Listed below are 14 crystals of space group P-6m2 with their density, formation energy and volume per atom, all calculated with MACE-MPA-0 using MACE.

```
crystal    density (g/cm³)  formation energy (eV/atom)  volume per atom (Å³)
In2Cu3Au            10.024                      0.0777                  17.0
LiIn2Cu3             6.310                      0.0644                  18.7
Ni3Pt               12.341                      0.0482                  12.5
Zr3Mn3Sn2            7.183                     -0.0462                  19.5
NiCu2Se3             5.952                     -0.1033                  19.7
Al3Ni                4.015                     -0.2066                  14.4
Sc2AlBi3             7.380                     -0.2991                  27.9
Ru2SiO               8.415                     -0.3363                  12.1
HfTaNi6             11.706                     -0.4422                  12.6
Th2CoAu3            13.857                     -0.4754                  22.2
Zr3TaC4              7.140                     -0.5643                  14.6
TaVBe2B2             8.148                     -0.5792                   9.2
Zr4AlCdC2            6.122                     -0.6416                  17.9
Nb4P2O               6.967                     -0.8202                  15.3
```

Within this table, the volume per atom cannot be read from the density. The density equals the mean atomic mass divided by the volume per atom. With the mass in u and the volume in Å³, multiplying by 1.6605 gives the density in g/cm³.

Averaged over the 3 crystals that contain tantalum, the volume per atom is 12.1 Å³. The remaining crystals average 17.9 Å³. The volume per atom ranges from 9.2 Å³ for TaVBe2B2 to 27.9 Å³ for Sc2AlBi3.